The table below lists the gap between filled and empty levels and maximum atomic spin moment of 9 point defects in crystals that contain nitrogen, all of which I calculated with optB88-vdW in SIESTA. All structures were taken from an earlier relaxation with PBEsol.

```
crystal,crystal structure,defect,gap between filled and empty levels (eV),max. spin moment of an atom (μB)
Ga5InN6,R3,"Ga vacancy (site 2 of 3), cell of 23 atoms",0.21,0.6
AlN,–,"Al vacancy, sheet, cell of 31 atoms",0.00,0.9
Al2In2PN3,Pm,"In vacancy (next to 2 N and 2 P), −2.4% biaxial strain in the (001) plane, cell of 31 atoms",0.07,0.5
Si3Ge3N8,C2,"Ge vacancy (site 2 of 2), cell of 27 atoms",0.00,0.6
Si3N4,P6_3/m,"N vacancy (site 1 of 2), cell of 41 atoms",0.00,0.2
YAl5N6,P3m1,"Pb-doped, cell of 36 atoms",0.13,0.2
ZnH4SeN2,P2_1,"N-on-Se antisite, cell of 32 atoms",0.10,0.8
Ge3N4,P6_3/m,"C-doped, cell of 28 atoms",0.41,0.7
BN,–,"B vacancy, sheet, cell of 31 atoms",0.15,0.7
```

The gap between filled and empty levels and the maximum atomic spin moment do not seem to be related in any clear way here.